# Crystals of space group Pm that contain antimony: effective hole mass, minimum direct gap, volume per atom and density

The following table contains calculated values of the effective hole mass, minimum direct gap, volume per atom and density for 8 crystals of space group Pm that contain antimony. The calculations were carried out in VASP with PBEsol.

\begin{tabular}{lrrrr}
\hline
crystal & hole mass (mₑ) & minimum direct gap (eV) & volume per atom (Å³) & density (g/cm³) \\
\hline
TaSbO5 & 1.998 & 2.0 & 13.784 & 6.586 \\
Al2Ga2SbP3 & 0.205 & 0.5 & 22.176 & 3.820 \\
Al4Ga4SbAs7 & 0.132 & 0.4 & 23.500 & 4.562 \\
Al6Sb2AsP3 & 0.271 & 0.6 & 23.544 & 3.369 \\
Al4Sb2AsP & 0.320 & 0.6 & 25.324 & 3.749 \\
Al5GaSb3As3 & 0.154 & 0.5 & 25.939 & 4.239 \\
ScSbTe2S & 0.619 & 0.9 & 28.137 & 5.359 \\
GaAlSb2 & 0.081 & 0.4 & 28.942 & 4.880 \\
\hline
\end{tabular}

Crystals with a larger minimum direct gap mostly have a larger effective hole mass as well. Averaged over the 4 crystals that contain gallium, the minimum direct gap is 0.5 eV, and averaged over the others, 1.0 eV.